## Volume per atom and density for a set of crystals of space group I-42m

Using UPET 0.3.1 at the PET-OMAD-S level, we obtained the volume per atom and density of 9 crystals of space group I-42m, as listed below. The mean atomic mass is not a calculated quantity but follows directly from the chemical formula.

| crystal | volume per atom (Å³) | density (g/cm³) | mean atomic mass (u) |
|---|---|---|---|
| K3TaO8 | 15.0 | 3.94 | 35.5 |
| MgAg2SnS4 | 23.2 | 4.35 | 60.9 |
| Cu2HgCl4 | 23.3 | 4.78 | 67.1 |
| Li2HgSiSe4 | 23.5 | 4.93 | 69.8 |
| MgAg2SnSe4 | 26.7 | 5.24 | 84.3 |
| MgAg2SnTe4 | 32.8 | 5.50 | 108.6 |
| ZnCu2SiTe4 | 26.2 | 5.80 | 91.4 |
| Hg2GeSe4 | 27.7 | 6.77 | 112.8 |
| LaLuAl2O6 | 10.5 | 7.34 | 46.4 |

A higher mean atomic mass is, for most entries, accompanied by a larger volume per atom. One departure from this trend involves ZnCu2SiTe4 and MgAg2SnSe4: although the mean atomic mass of ZnCu2SiTe4 is higher (91.4 u versus 84.3 u), its volume per atom, 26.2 Å³, is smaller than that of MgAg2SnSe4, 26.7 Å³. Of all entries, MgAg2SnTe4 has the largest volume per atom (32.8 Å³) and LaLuAl2O6 the smallest (10.5 Å³).